**Films with (100) faces that contain oxygen: work function and surface energy**

Here are the calculated work function and surface energy of 9 films with (100) faces that contain oxygen. Method: PBE, run in Quantum ESPRESSO 7.5.

```
crystal	crystal structure	film	work function (eV)	surface energy (J/m²)
NbMnO4(100)	I-4m2	5.9 Å	5.9	0.517
LiCuO(100)	I4/mmm	8.5 Å	5.3	2.235
Sr2CuBr2O2(100)	I4/mmm	8.0 Å	5.3	0.742
Y2BiO2(100)	I4/mmm	3.9 Å	4.6	0.788
La2CuO4(100)	I4/mmm	8.0 Å	4.5	0.920
InCu3O2(100)	P2	13.7 Å	4.0	0.411
Sr2CoReO6(100)	I4/m	5.6 Å	3.7	0.672
TiTaO4(100)	I-4m2	7.9 Å	3.6	0.696
NbO2(100)	C2/m	18.5 Å	2.9	1.183
```

The largest work function is found for NbMnO4(100) (5.9 eV), the smallest work function for NbO2(100) (2.9 eV). In this set, the work function does not follow the surface energy in any clear way.